**Density of states near the Fermi level and work function for films that contain tantalum**

This table holds density of states near the Fermi level and work function of 15 films that contain tantalum, all worked out by calculation in CP2K with rev-vdW-DF2. The structures used here were relaxed in advance at the r2SCAN level.

```
crystal          crystal structure    film  DOS within 0.2 eV of the Fermi level (states/eV per atom)  work function (eV)
TaWN2(11-20)                 P-6m2   4.3 Å                                                        0.8                4.30
Ta5RuW4(110)                P4/mmm   4.5 Å                                                        1.3                4.88
TaNbC(11-20)                  P3m1   6.2 Å                                                        0.9                3.81
HfTaNbC3(010)                 Imm2   4.5 Å                                                        0.4                3.42
TaW(010)                      P2/m  15.9 Å                                                        0.8                4.95
Ta3Si5Ge(001)                   C2  13.2 Å                                                        0.5                4.71
TaNbCN(11-20)                 P3m1   7.4 Å                                                        0.6                4.52
TiTaSi2Ge2(100)                 C2   8.5 Å                                                        0.5                4.47
TaW3Si8(001)                  C2/m  11.9 Å                                                        0.4                4.49
Ta5W4Mo(101)                P4/mmm  12.6 Å                                                        0.7                4.22
Ta2C(11-20)              CdI2 type   7.7 Å                                                        0.6                3.89
Ta5NbN6(10-10)               P-62m   9.0 Å                                                        0.4                4.96
TaC(110)               zinc blende   3.4 Å                                                        1.2                4.69
TaWMo(100)                    Fmm2   7.9 Å                                                        1.0                4.30
Ta2CN(110)                  Cmc2_1   4.1 Å                                                        0.7                3.31
```

No clear pattern links the density of states near the Fermi level to the work function among these crystals. TaW(010) and Ta5NbN6(10-10) have nearly the same work function (4.95 eV and 4.96 eV) but clearly different density of states near the Fermi level: 0.8 states/eV per atom against 0.4 states/eV per atom.